Calculated with rigid-ion Morse in LAMMPS, the density and volume per atom of 11 crystals that contain silicon are collected in the table below. Unlike the other columns, the mean atomic mass comes directly from the formula.

```
crystal,structure,density (g/cm³),volume per atom (Å³),mean atomic mass (u)
Si3SnO8,R3m,2.333,19.6,27.6
Ba2CoSi2O7,P-42_1m,4.418,15.7,41.8
Si2GeSnO8,Imm2,5.448,9.5,31.3
SiSn3O8,Pmmm,6.409,11.1,42.7
ZrSiGe2O8,Amm2,5.402,10.1,32.7
TiSiSn2O8,Cmm2,5.747,10.6,36.8
Zr3SiO8,Immm,5.067,11.7,35.8
SnSiO4,Pmn2_1,5.762,10.1,35.1
Sc2Si2O7,C2/m,3.342,11.7,23.5
TiSi3O8,R3m,1.948,18.5,21.7
Zn3SiO5,R3m,4.869,11.5,33.8
```

The table shows a tendency for a higher density to go along with a smaller volume per atom. Compared with Si2GeSnO8, SiSn3O8 has the higher density (6.409 g/cm³ against 5.448 g/cm³), yet its volume per atom, at 11.1 Å³ against 9.5 Å³, is larger. Heavier atoms explain why SiSn3O8 is denser than Si2GeSnO8 even with a larger volume per atom. Its mean atomic mass is 42.7 u, compared with 31.3 u for Si2GeSnO8, and density is mean atomic mass divided by volume per atom. Of all entries, SiSn3O8 has the highest density, at 6.409 g/cm³, and TiSi3O8 the lowest, at 1.948 g/cm³.